**Table of calculated minimum direct gap, ionisation energy and electron affinity: films that contain sulfur**

Listed below are the minimum direct gap, ionisation energy and electron affinity of 16 films that contain sulfur, as calculated with HSE06@PBE in GPAW. The crystal structures had previously been relaxed with PBEsol.

<table>
<tr><th>crystal</th><th>crystal structure</th><th>film</th><th>minimum direct gap (eV)</th><th>ionisation energy (eV)</th><th>electron affinity (eV)</th></tr>
<tr><td>KBiS2(11-20)</td><td>R-3m</td><td>10.2 Å</td><td>1.837</td><td>4.79</td><td>2.95</td></tr>
<tr><td>GeSnSeS(11-20)</td><td>R3m</td><td>4.0 Å</td><td>1.939</td><td>5.18</td><td>3.61</td></tr>
<tr><td>Pb6SeS5(10-10)</td><td>P-3m1</td><td>7.3 Å</td><td>1.579</td><td>5.49</td><td>3.99</td></tr>
<tr><td>SnS(110)</td><td>Pnma</td><td>7.5 Å</td><td>1.635</td><td>5.52</td><td>3.94</td></tr>
<tr><td>Hg5Te3S2(110)</td><td>–</td><td>12 Å, S at the surface</td><td>0.482</td><td>5.56</td><td>5.08</td></tr>
<tr><td>Zn3Te2S(11-20)</td><td>P3m1</td><td>8.3 Å</td><td>2.706</td><td>5.92</td><td>3.22</td></tr>
<tr><td>Cd2HgSe2S(100)</td><td>Imm2</td><td>6.4 Å</td><td>1.996</td><td>6.11</td><td>4.12</td></tr>
<tr><td>AgPS3(010)</td><td>C2/m</td><td>13.5 Å</td><td>2.780</td><td>6.18</td><td>3.58</td></tr>
<tr><td>ZnHgS2(11-20)</td><td>R3m</td><td>5.9 Å</td><td>2.536</td><td>6.51</td><td>3.98</td></tr>
<tr><td>BaZrS3(100)</td><td>Pnma</td><td>7.1 Å</td><td>2.769</td><td>6.66</td><td>3.89</td></tr>
<tr><td>MgZn3Se2S2(11-20)</td><td>P3m1</td><td>5.9 Å</td><td>3.564</td><td>6.69</td><td>3.12</td></tr>
<tr><td>Zn2CdHgS4(010)</td><td>Cm</td><td>7.9 Å</td><td>2.814</td><td>6.71</td><td>3.90</td></tr>
<tr><td>MgZn3S4(11-20)</td><td>P3m1</td><td>9.6 Å</td><td>3.929</td><td>6.96</td><td>3.03</td></tr>
<tr><td>GaInS3(10-10)</td><td>R32</td><td>7.3 Å</td><td>2.453</td><td>7.10</td><td>4.66</td></tr>
<tr><td>Y3Al3S2O7(11-20)</td><td>–</td><td>8 Å, S at the surface</td><td>4.529</td><td>8.23</td><td>3.79</td></tr>
<tr><td>Na2SO4(001)</td><td>Fddd</td><td>15.4 Å</td><td>6.668</td><td>8.38</td><td>1.72</td></tr>
</table>

The highest ionisation energy in the table is found for Na2SO4(001) (8.38 eV), and the lowest ionisation energy for KBiS2(11-20) (4.79 eV). Crystals with a higher ionisation energy tend to have a larger minimum direct gap as well.

Counter to the trend, GaInS3(10-10) shows a minimum direct gap of 2.453 eV, which is smaller than the 2.780 eV found for AgPS3(010), even though GaInS3(10-10) has the higher ionisation energy (7.10 eV against 6.18 eV). In the comparison of Hg5Te3S2(110) with KBiS2(11-20), a similar deviation is observed. The higher ionisation energy is found for Hg5Te3S2(110), with 5.56 eV against 4.79 eV, while the minimum direct gap of Hg5Te3S2(110), 0.482 eV, is smaller than the 1.837 eV calculated for KBiS2(11-20).